# Table of densities of states near the Fermi level for crystals that contain tungsten

Calculations with HISS in the unnamed code gave the densities of states near the Fermi level shown here for 15 crystals that contain tungsten. Lattice parameters and atomic positions come from an earlier relaxation with r2SCAN. Unlike the other quantities, the mean atomic mass requires no calculation beyond the formula.

```
crystal    structure  DOS within 0.2 eV of the Fermi level (states/eV per atom)  mean atomic mass (u)
Pt2W            Cmcm                                                      0.287                191.33
Ta3W2         I4/mmm                                                      0.730                182.11
Nb3W5          Im-3m                                                      0.484                149.74
TaWSi2Ge2       Cmmm                                                      0.184                 94.37
AlCuW           Imma                                                      0.197                 91.46
W2Si3Ge         Amm2                                                      0.053                 87.43
Ti3W3Si4        Amm2                                                      0.416                 80.75
WMoSi2Ge2       Cmmm                                                      0.051                 80.20
TaW2Si6         Fmmm                                                      0.206                 79.68
Ti2TaWSi4       Pmm2                                                      0.304                 71.61
W2MoSi6         Fmmm                                                      0.047                 70.24
NbW2Si6         Fmmm                                                      0.215                 69.90
VW2Si6          Fmmm                                                      0.243                 65.24
Ti2WMoSi4       Pmm2                                                      0.364                 60.98
Ti2NbWSi4       Pmm2                                                      0.365                 60.60
```

No clear relation between mean atomic mass and density of states near the Fermi level is seen in this table. Mean density of states near the Fermi level: 0.096 states/eV per atom for the 3 crystals that contain germanium, 0.322 states/eV per atom for the rest.